Let us work through a set of 11 crystals that contain indium. Their volume per atom and density were calculated with SevenNet at the SevenNet-0 level and are listed below. The mean atomic mass listed here follows from the formula and does not depend on the calculations.

\begin{tabular}{lrrr}
\hline
crystal & mean atomic mass (u) & volume per atom (Å³) & density (g/cm³) \\
\hline
AlGa3InSb5 (Imm2) & 95.98 & 31.366 & 5.1 \\
In4Ni6AuPd (Pmm2) & 92.90 & 16.653 & 9.3 \\
Al3In3SbAs4P (Cm) & 73.15 & 26.852 & 4.5 \\
Nb2InCoS2 (Pm) & 70.61 & 16.624 & 7.1 \\
In6PN5 (Cm) & 65.83 & 17.579 & 6.2 \\
ScGaIn4N6 (P3m1) & 54.83 & 15.104 & 6.0 \\
VMn3In2B4 (Cm) & 48.86 & 10.787 & 7.5 \\
GaInO3 (Pna2\_1) & 46.51 & 11.099 & 7.0 \\
AlGa2InPN3 (Pm) & 44.28 & 14.573 & 5.0 \\
ScAlInN3 (I4mm) & 38.13 & 11.208 & 5.6 \\
Li2VInO4 (P2/m) & 30.45 & 10.502 & 4.8 \\
\hline
\end{tabular}

Reading down the volume per atom column, AlGa3InSb5 has the largest value at 31.366 Å³, and Li2VInO4 has the smallest at 10.502 Å³. In most rows, the volume per atom is larger when the mean atomic mass is higher. This is a tendency rather than a strict rule. An exception appears with VMn3In2B4 and AlGa2InPN3. Although VMn3In2B4 has the higher mean atomic mass (48.86 u against 44.28 u), its volume per atom of 10.787 Å³ is smaller than the 14.573 Å³ of AlGa2InPN3.